Calculated electron affinity, minimum direct gap and ionisation energy of sheets that contain sulfur

Below are 12 sheets that contain sulfur with their electron affinity, minimum direct gap and ionisation energy, each calculated in VASP 6.6.1 using PBE. These calculations use structures relaxed earlier with PBEsol.

| crystal | electron affinity (eV) | minimum direct gap (eV) | ionisation energy (eV) |
|---|---|---|---|
| AlPS4 | 4.1 | 2.22 | 6.19 |
| CdSnSb2S6 | 4.8 | 1.25 | 5.63 |
| CdSnP2S6 | 3.7 | 2.14 | 5.59 |
| PtSnS4 | 4.8 | 1.79 | 6.05 |
| Zr2Se3S | 5.5 | 0.98 | 6.38 |
| GeSnS4 | 5.4 | 1.21 | 6.47 |
| ZrTiSnS6 | 5.6 | 0.94 | 6.33 |
| Zr3Se4S2 | 5.2 | 1.25 | 5.74 |
| Sn3Se4S2 | 5.1 | 1.33 | 6.16 |
| CdSnAs2S6 | 4.6 | 1.46 | 5.69 |
| CoPS4 | 4.9 | 1.04 | 5.69 |
| NbSeSI2 | 3.8 | 1.44 | 5.13 |

Across the table, electron affinities and minimum direct gaps mostly move in opposite directions. Compare PtSnS4 with NbSeSI2: the electron affinity of PtSnS4 is larger at 4.8 eV (against 3.8 eV), but its minimum direct gap of 1.79 eV is larger than the 1.44 eV of NbSeSI2. Another case: Zr3Se4S2 shows a larger electron affinity than CoPS4 does (5.2 eV and 4.9 eV), and still its minimum direct gap, at 1.25 eV, is larger than the 1.04 eV of CoPS4. Crystals that contain zirconium (3 in the table) average 5.4 eV in electron affinity, against 4.6 eV for the others.